Calculated values of band gap, ionisation energy and electron affinity: films that contain indium

The table lists the band gap, ionisation energy and electron affinity of 9 films that contain indium, calculated with PBEsol+D3 in SIESTA 5.4.2. The crystal structures were relaxed beforehand with PBE.

| crystal | crystal structure | film | band gap (eV) | ionisation energy (eV) | electron affinity (eV) |
|---|---|---|---|---|---|
| AlInAsP(11-20) | R3m | 4.1 Å | 2.0 | 5.50 | 3.530 |
| InP(110) | zinc blende | 4.2 Å | 1.9 | 5.40 | 3.531 |
| Ga2InP3(110) | Cmc2_1 | 7.8 Å | 1.7 | 5.40 | 3.656 |
| AlIn2P3(11-20) | P3m1 | 8.2 Å | 1.4 | 5.37 | 3.947 |
| InN(11-20) | wurtzite | 10.7 Å | 0.4 | 5.31 | 4.914 |
| AlIn2As2P(11-20) | P3m1 | 6.3 Å | 0.5 | 5.16 | 4.615 |
| InAlN2(11-20) | R3m | 5.0 Å | 0.4 | 4.87 | 4.420 |
| Al2InSb3(11-20) | P3m1 | 9.0 Å | 0.8 | 4.70 | 3.851 |
| InCuO2(11-20) | P6_3/mmc | 8.4 Å | 0.2 | 4.63 | 4.431 |

As a rule, though not always, a larger band gap comes with a higher ionisation energy. Al2InSb3(11-20) and InN(11-20) run against this trend. The band gap of Al2InSb3(11-20) is larger (0.8 eV versus 0.4 eV), while its ionisation energy is lower (4.70 eV versus 5.31 eV). AlInAsP(11-20) has the highest ionisation energy in the table, at 5.50 eV, while InCuO2(11-20) has the lowest, at 4.63 eV. Averaged over the 5 crystals that contain phosphorus, the ionisation energy is 5.37 eV, compared with 4.88 eV for the others.